Computed density of states near the Fermi level, surface energy, maximum atomic spin moment and work function for films that contain cobalt

For 13 films that contain cobalt I computed the density of states near the Fermi level, surface energy, maximum atomic spin moment and work function with PBEsol. The calculations were carried out in SIESTA, and the table summarizes the results.

```
crystal	crystal structure	film	DOS within 0.2 eV of the Fermi level (states/eV per atom)	surface energy (J/m²)	max. spin moment of an atom (μB)	work function (eV)
CoS2(001)	Pa-3	5.4 Å	0.330	0.8	0.752	4.69
NaCoO2(010)	Pmmn	4.3 Å	0.484	0.4	1.569	3.48
BeCoNiGe(110)	F-43m	3.9 Å	0.597	2.1	0.000	4.72
CrCoSi2(001)	P2_1	9.0 Å	0.606	2.6	2.796	3.84
Al2CoAg(110)	P4mm	4.5 Å	0.799	1.4	0.052	4.42
CoPdO2(11-20)	R-3m	4.2 Å	0.827	1.8	1.645	4.41
MnCo2Si(110)	Heusler	3.9 Å	0.906	2.7	3.329	4.51
Co2Cu(001)	P2/m	6.1 Å	1.036	2.4	1.694	4.89
Co6Cu(11-20)	R-3m	6.1 Å	1.087	3.1	1.872	4.29
MnCoNi(11-20)	P3m1	3.6 Å	1.247	3.1	4.077	3.86
CoPt2Rh(010)	C2/m	4.0 Å	1.627	2.7	2.204	4.73
Co3Ru(0001)	P6_3/mmc	6.0 Å	1.647	2.9	1.133	4.99
CoRh(11-20)	R-3m	3.9 Å	1.795	2.9	2.028	4.02
```

The density of states near the Fermi level and the surface energy broadly go together in this table. A higher density of states near the Fermi level usually comes with a higher surface energy. This does not hold for Al2CoAg(110) and BeCoNiGe(110). Although Al2CoAg(110) has the higher density of states near the Fermi level (0.799 states/eV per atom against 0.597 states/eV per atom), its surface energy (1.4 J/m²) is lower than that of BeCoNiGe(110) (2.1 J/m²).